Crystals of space group Pnma, calculated minimum optical phonon frequency and formation energy

The table lists minimum optical phonon frequency and formation energy for 9 crystals of space group Pnma, calculated with PBE in VASP.

| crystal | min. optical phonon at Γ (cm⁻¹) | formation energy (eV/atom) |
|---|---|---|
| KSn3P3 | 14.3 | −0.2148 |
| ZrO2 | 21.1 | −3.3417 |
| BaF2 | 36.2 | −3.8283 |
| SrF2 | 52.3 | −3.8929 |
| Mg3PN | 60.0 | −0.7569 |
| HfPdSi | 91.2 | −0.9506 |
| HfSi | 106.3 | −0.8162 |
| LiMgP | 114.6 | −0.7133 |
| ScAlO3 | 141.0 | −3.2623 |

Between minimum optical phonon frequency and formation energy the table shows no evident link. Minimum optical phonon frequency is highest for ScAlO3 (141.0 cm⁻¹) and lowest for KSn3P3 (14.3 cm⁻¹).